# Table of maximum atomic spin moment, maximum gap near the Fermi level and change in volume per atom for point defects in crystals that contain antimony

Listed here are 8 point defects in crystals that contain antimony with their maximum atomic spin moment, maximum gap near the Fermi level and change in volume per atom. These are calculated values, obtained with PBEsol in VASP, not measurements.

\begin{tabular}{lrrrrr}
\hline
crystal & crystal structure & defect & max. spin moment of an atom (μB) & max. gap near the Fermi level (eV) & change in volume (\%) \\
\hline
CdSb2O6 & P-31m & Sn-doped, cell of 27 atoms & 0.08 & 1.424 & 0.20 \\
K2Al2Sb2O7 & P-3m1 & Si-doped, cell of 26 atoms & 0.23 & 1.230 & -1.36 \\
Ca4Sb2Se & P-6m2 & 12.5\% Sn & 0.06 & 0.259 & -0.07 \\
K5CuSb2 & R-3m & 25\% Pb, +1.2\% biaxial strain in the (0001) plane & 0.17 & 0.216 & 0.96 \\
CsSbP2O8 & P-3 & 12.5\% N & 0.56 & 2.795 & 2.46 \\
AlIn2Sb3 & Cm & 8.33\% Ti & 0.81 & 0.293 & -0.69 \\
Li2TaSbO6 & R3 & Hf-doped, cell of 40 atoms & 0.07 & 3.040 & 1.13 \\
GaSb & zinc blende & V-doped, cell of 32 atoms & 1.94 & 0.292 & -0.04 \\
\hline
\end{tabular}

Of the crystals listed, V-doped GaSb has the largest maximum atomic spin moment, at 1.94 μB, and Ca4Sb2Se with 12.5% Sn has the smallest maximum atomic spin moment, at 0.06 μB. For these crystals the maximum atomic spin moment and the change in volume per atom appear unrelated, at least in any way that is clear from the table.